# Results for crystals of space group C2/m that contain oxygen: formation energy, mean nearest-neighbour distance and band gap

In this round I calculated formation energy, mean nearest-neighbour distance and band gap for 6 crystals of space group C2/m that contain oxygen using SIESTA with LDA, and I list the values here.

| crystal | formation energy (eV/atom) | mean nearest-neighbour distance (Å) | band gap (eV) |
|---|---|---|---|
| Sc2Sn2O7 | −2.67 | 1.97 | 2.6 |
| Sc2Ge2O7 | −2.84 | 1.81 | 4.2 |
| VO2 | −2.82 | 1.80 | 0.0 |
| Sc2Si2O7 | −3.57 | 1.70 | 4.4 |
| HfO2 | −3.92 | 1.97 | 4.9 |
| Ba2BiSbO6 | −2.46 | 2.17 | 1.6 |

As far as I can see, the band gap tends to run against the formation energy: where the formation energy is higher, the band gap is usually smaller. The trend fails for Sc2Sn2O7 and VO2. Sc2Sn2O7 leads in formation energy, −2.67 eV/atom to −2.82 eV/atom, and yet its band gap of 2.6 eV is larger than the 0.0 eV of VO2. The formation energy of Sc2Ge2O7, −2.84 eV/atom, is close to that of VO2, −2.82 eV/atom. The band gap is not, since I get 4.2 eV and 0.0 eV. Among these results, VO2 has the smallest band gap (0.0 eV) and HfO2 the largest band gap (4.9 eV).